The mean nearest-neighbour distance, effective hole mass and effective electron mass of 16 crystals that contain sulfur are given in the table below. None of these values is measured: each was calculated with SCAN in VASP 6.6.1.

\begin{tabular}{lrrrr}
\hline
crystal & structure & mean nearest-neighbour distance (Å) & hole mass (mₑ) & electron mass (mₑ) \\
\hline
Ca3SeS2 & P-6m2 & 2.876 & 0.7 & 0.6 \\
CdPbS2 & R3m & 2.630 & 0.9 & 0.7 \\
CsAu3S2 & P-3m1 & 2.553 & 0.6 & 0.4 \\
TaAu3Te2S2 & Cmm2 & 2.475 & 0.3 & 0.2 \\
MgCd2S3 & Imm2 & 2.471 & 0.5 & 0.2 \\
Sc2CdS4 & I-4 & 2.458 & 2.5 & 1.4 \\
Al2GaInS6 & P-3m1 & 2.402 & 0.4 & 0.5 \\
GaAgHg2S4 & Pmn2\_1 & 2.383 & 0.2 & 0.1 \\
AgGaS2 & I-42d & 2.350 & 0.5 & 0.2 \\
TlReS4 & I4\_1/amd & 2.321 & 0.7 & 0.7 \\
Ga2CdS4 & I-4 & 2.320 & 0.5 & 0.2 \\
ZnAlPS & R3m & 2.312 & 0.4 & 0.4 \\
AgReS4 & I4\_1/amd & 2.193 & 1.8 & 2.6 \\
ZnBeS2 & P-4m2 & 2.178 & 0.5 & 0.4 \\
Pb2SeSO6 & Pm & 1.800 & 1.9 & 0.6 \\
Ge2SeSO6 & Pm & 1.701 & 1.7 & 0.7 \\
\hline
\end{tabular}

Ca3SeS2 comes out with the largest mean nearest-neighbour distance in the table, 2.876 Å, whilst Ge2SeSO6 has the smallest mean nearest-neighbour distance, 1.701 Å. No clear trend links the mean nearest-neighbour distance to the effective hole mass in this set of results. Whether each of these crystals can be made is not something this type of calculation can show, and some of them exist only on paper.